Calculated mean nearest-neighbour distance and surface energy for 12 films with (100) faces are tabulated here. Method: PET-MAD-S 1.6, program: UPET.

```
crystal        crystal structure    film  mean nearest-neighbour distance (Å)  surface energy (J/m²)
Cs2IF(100)                P4/mbm  17.4 Å                               3.1189                    0.1
LaAlTe3(100)               I-4m2   8.8 Å                               2.7498                    0.4
AuSn2Pb2(100)               Aea2   6.9 Å                               2.7689                    0.4
Cd6TeS5(100)                  C2   6.3 Å                               2.5096                    0.5
PdF2(100)               P4_2/mnm   4.8 Å                               2.1343                    0.7
Ga3As2P(100)                Imm2   6.0 Å                               2.3799                    0.8
YPd2Sb2(100)              P4/nmm   6.7 Å                               2.7009                    0.8
Pd4S(100)                P-42_1c   5.1 Å                               2.2763                    1.0
Al6CuRu2(100)               C2/m  12.5 Å                               2.5564                    1.6
IrWO4(100)                  Cmmm  13.2 Å                               1.9402                    2.0
LuOs2Si2(100)             I4/mmm   4.1 Å                               2.5230                    2.5
TaNbN(100)                P4/nmm   6.3 Å                               2.1140                    2.9
```

Of all entries, Cs2IF(100) has the largest mean nearest-neighbour distance at 3.1189 Å, while IrWO4(100) has the smallest at 1.9402 Å. Crystals with a higher surface energy mostly have a smaller mean nearest-neighbour distance. Not every pair follows this. For Al6CuRu2(100) the surface energy is 1.6 J/m², for PdF2(100) it is 0.7 J/m², yet the mean nearest-neighbour distance of Al6CuRu2(100), at 2.5564 Å, is larger than the 2.1343 Å of PdF2(100). LuOs2Si2(100) against Pd4S(100) breaks the tendency too. The surface energy of LuOs2Si2(100) is higher (2.5 J/m² vs. 1.0 J/m²), but its mean nearest-neighbour distance, 2.5230 Å, is larger than the 2.2763 Å of Pd4S(100).